For 8 crystals of space group P3m1 that contain antimony, the mean nearest-neighbour distances were calculated with MACE-MPA-0 using MACE 0.3.16, and the results are collected in the following table. The mean atomic mass is not a result of the calculations. It follows directly from the chemical formula.

| crystal | mean atomic mass (u) | mean nearest-neighbour distance (Å) |
|---|---|---|
| Ga3Sb2As | 87.94 | 2.5848 |
| Al3GaSb4 | 79.71 | 2.6862 |
| AlGa3SbN3 | 49.99 | 2.0589 |
| Al2BSb3 | 71.68 | 2.4885 |
| In3Sb2As | 110.48 | 2.7704 |
| Al3Sb2As | 66.56 | 2.5775 |
| Li3Ag3SbAs | 67.64 | 2.6734 |
| Al2In4Sb5N | 94.67 | 2.5916 |

In general, the mean atomic mass is higher where the mean nearest-neighbour distance is larger, with some exceptions. Not every pair follows this rule. With 2.6862 Å against 2.5916 Å, Al3GaSb4 has a larger mean nearest-neighbour distance than Al2In4Sb5N, but its mean atomic mass is lower: 79.71 u compared with 94.67 u. Little separates Al3Sb2As and Al2In4Sb5N in mean nearest-neighbour distance (2.5775 Å and 2.5916 Å), but their mean atomic mass clearly differs, at 66.56 u and 94.67 u respectively. The values of mean nearest-neighbour distance span the interval between AlGa3SbN3, at 2.0589 Å, and In3Sb2As, at 2.7704 Å. The mean nearest-neighbour distance increases steadily along the series Al3Sb2As 2.5775 Å, Ga3Sb2As 2.5848 Å, In3Sb2As 2.7704 Å, in which one element is replaced by the next one down its group.